## Point defects in crystals that contain carbon: distance to the site's neighbours, change in volume per atom and maximum gap near the Fermi level

The table lists the distance to the site's neighbours, change in volume per atom and maximum gap near the Fermi level of 9 point defects in crystals that contain carbon, calculated with PBEsol in VASP 6.6.1.

```
crystal      crystal structure                      defect  mean distance to neighbours (Å)  change in volume (%)  max. gap near the Fermi level (eV)
Cs2LiIrC6N6              Fm-3m   K-doped, cell of 32 atoms                            3.814                 −0.30                                5.09
Na2MgC2O6                  R-3  Hg-doped, cell of 44 atoms                            2.663                  2.77                                2.49
SiSn3C4                  P-43m   P-doped, cell of 32 atoms                            2.413                  3.37                                1.17
HfSiC2                    P3m1                     5.56% P                            2.410                  2.91                                1.03
SiC                       P3m1                       20% N                            1.873                 −1.59                                0.99
SiPbC2                   P-4m2  Sb-doped, cell of 32 atoms                            2.148                 −0.48                                0.95
HfC                     P6_3mc  Sb-doped, cell of 32 atoms                            2.406                  9.00                                0.44
ZrSiC2                  P6_3mc                    12.5% Sc                            2.152                 −0.52                                0.40
BC2N                      Pmm2  Se-doped, cell of 32 atoms                            1.966                  9.13                                0.25
```

K-doped Cs2LiIrC6N6 tops the table in distance to the site's neighbours with 3.814 Å, while SiC with 20% N is at the bottom with 1.873 Å. A larger distance to the site's neighbours tends to go with a larger maximum gap near the Fermi level. Not all crystals follow this. ZrSiC2 with 12.5% Sc has a larger distance to the site's neighbours than SiC with 20% N (2.152 Å against 1.873 Å) but a smaller maximum gap near the Fermi level (0.40 eV against 0.99 eV). Averaged over the 5 crystals that contain silicon, the distance to the site's neighbours is 2.199 Å. For the others it is 2.712 Å.